Calculated density, mean nearest-neighbour distance and minimum direct gap for 17 crystals that contain zirconium (r2SCAN, VASP). Mean atomic masses were taken from the formulae and are not outputs of the runs.

\begin{tabular}{lrrrr}
\hline
crystal & density (g/cm³) & mean nearest-neighbour distance (Å) & mean atomic mass (u) & minimum direct gap (eV) \\
\hline
ZrGeTe4 (Cmc2\_1) & 5.95 & 2.7409 & 112.4 & 0.70 \\
ZrTiPd2Sn2 (P-4m2) & 7.93 & 2.7080 & 98.2 & 0.58 \\
ZrHfTiPb3O9 (P3m1) & 8.72 & 2.0800 & 72.2 & 3.26 \\
Ba3Zr2S7 (I4/mmm) & 4.21 & 2.6996 & 68.2 & 1.14 \\
ZrTiPb2O6 (I4mm) & 7.99 & 2.0472 & 64.9 & 3.03 \\
BaSrZrPbO6 (F-43m) & 6.86 & 2.2622 & 61.9 & 2.99 \\
Ba3ZrSn2O9 (Cmmm) & 6.81 & 2.2389 & 59.0 & 3.19 \\
SrZr2PbO6 (Fm-3m) & 6.65 & 2.2479 & 57.3 & 3.57 \\
ZrSnS4 (Imma) & 3.91 & 2.5630 & 56.4 & 0.72 \\
BaSrZrSnO6 (F-43m) & 6.22 & 2.2334 & 53.1 & 5.07 \\
CaZr2PbO6 (I-42m) & 6.40 & 2.1858 & 52.6 & 3.82 \\
ZrHfGe2O6 (Amm2) & 6.08 & 1.9403 & 51.1 & 3.38 \\
Ca2ZrPbO6 (Fm-3m) & 5.51 & 2.2307 & 47.5 & 3.53 \\
Sc2Zr2O7 (Fd-3m) & 4.79 & 2.1065 & 34.9 & 2.38 \\
Zr2SiGeO8 (Cm) & 4.51 & 1.8078 & 34.3 & 4.29 \\
ZrTiO4 (Cmmm) & 4.82 & 1.9923 & 33.8 & 2.66 \\
Ca2ZrTiO6 (I4/m) & 4.29 & 2.0675 & 31.5 & 3.34 \\
\hline
\end{tabular}

The largest mean nearest-neighbour distance in the table is that of ZrGeTe4 (2.7409 Å), the smallest that of Zr2SiGeO8 (1.8078 Å). Where the mean nearest-neighbour distance is larger, the mean atomic mass tends to be higher as well. Compare ZrSnS4 with ZrHfTiPb3O9: ZrSnS4 has the larger mean nearest-neighbour distance (2.5630 Å against 2.0800 Å) but the lower mean atomic mass (56.4 u against 72.2 u). BaSrZrSnO6 and ZrTiPb2O6 also go against the trend. BaSrZrSnO6 has the larger mean nearest-neighbour distance (2.2334 Å against 2.0472 Å), yet its mean atomic mass is lower (53.1 u against 64.9 u). The mean nearest-neighbour distance hardly differs between ZrHfTiPb3O9 (2.0800 Å) and Ca2ZrTiO6 (2.0675 Å), yet the mean atomic mass does: 72.2 u against 31.5 u.